### Crystals that contain zirconium and their mean nearest-neighbour distance, maximum zone-centre phonon frequency without LO shift and density

For 12 crystals that contain zirconium, mean nearest-neighbour distance, maximum zone-centre phonon frequency without LO shift and density were calculated with UPET 0.3.1 at the PET-MAD-S 1.6+D3(BJ) level, and the results are collected below. The mean atomic mass is not a calculated result but follows from the formula.

```
crystal                mean nearest-neighbour distance (Å)  mean atomic mass (u)  max. phonon at Γ, no LO shift (cm⁻¹)  density (g/cm³)
ZrHf2TiO8 (C222)                                    2.0066                  52.0                                 823.5            6.456
ZrHf3O8 (P-42m)                                     2.0578                  62.9                                 733.7            9.436
SrZrO3 (R3m)                                        2.1653                  45.4                                 574.4            5.315
ZrHfF8 (C222)                                       2.1036                  42.2                                 570.0            5.819
ZrHfTi2S8 (P3m1)                                    2.4895                  51.8                                 379.1            4.136
ZrPtSe2S2 (Pm)                                      2.4791                  84.7                                 350.9            6.347
ZrHfTiS6 (R3)                                       2.4659                  56.7                                 344.0            4.418
ZrHf3Se2S6 (Pm)                                     2.5626                  81.4                                 325.0            5.839
ZrS2 (CdI2 type)                                    2.5657                  51.8                                 324.5            3.784
Zr2HfSe3S3 (P3m1)                                   2.5988                  77.1                                 321.2            5.359
ZrHf2Se6 (P-31m)                                    2.6667                 102.4                                 233.8            6.751
ZrPtGe (half-Heusler)                               2.6610                 119.6                                 210.2           10.273
```

At 823.5 cm⁻¹, the maximum zone-centre phonon frequency without LO shift of ZrHf2TiO8 is the highest in the set, while ZrPtGe comes lowest with 210.2 cm⁻¹. In general, the mean nearest-neighbour distance is smaller where the maximum zone-centre phonon frequency without LO shift is higher, with some exceptions. The trend does not hold for ZrHfTi2S8 and ZrHfTiS6. Although ZrHfTi2S8 has the higher maximum zone-centre phonon frequency without LO shift (379.1 cm⁻¹ against 344.0 cm⁻¹), its mean nearest-neighbour distance is larger: 2.4895 Å against 2.4659 Å. Averaged over the 3 crystals that contain oxygen, the maximum zone-centre phonon frequency without LO shift is 710.5 cm⁻¹, compared with 339.9 cm⁻¹ for all others.